### Point defects in crystals that contain nitrogen and their distance to the site's neighbours and density of states near the Fermi level

This table lists distance to the site's neighbours and density of states near the Fermi level for 13 point defects in crystals that contain nitrogen, all calculated with r2SCAN in VASP 6.6.1.

```
crystal   crystal structure                      defect  mean distance to neighbours (Å)  DOS within 0.4 eV of the Fermi level (states/eV per atom)
ScN               rock salt                       25% C                           2.2766                                                      0.235
Hf4InN3            P6_3/mmc   P-doped, cell of 48 atoms                           2.3965                                                      0.235
ZrN               rock salt                     12.5% V                           2.2558                                                      0.280
VN                NiAs type                     12.5% O                           2.0827                                                      0.280
Nb2CN                  R-3m                    12.5% Ti                           2.1870                                                      0.295
TaNb4N5                  Cm                       20% O                           2.2535                                                      0.312
Zr5TiN6                Pmmm  Nb-doped, cell of 24 atoms                           2.2540                                                      0.356
TaNbN                  P31m                    11.1% Sb                           2.4757                                                      0.377
Ti3CN2                P-3m1  Sn-doped, cell of 24 atoms                           2.1551                                                      0.389
LaNiBN               P4/nmm                       25% F                           2.4080                                                      0.441
Nb3V2CN4               Amm2                     12.5% B                           2.2395                                                      0.490
Ti8N5                 P-4m2   F-doped, cell of 26 atoms                           2.2131                                                      0.595
V2CN                 P4/mmm   P-doped, cell of 32 atoms                           2.2834                                                      0.658
```

Of all the crystals listed, TaNbN with 11.1% Sb comes out with the largest distance to the site's neighbours, 2.4757 Å, while VN with 12.5% O has the smallest, 2.0827 Å. If you try to line up density of states near the Fermi level against distance to the site's neighbours here, no pattern really shows up.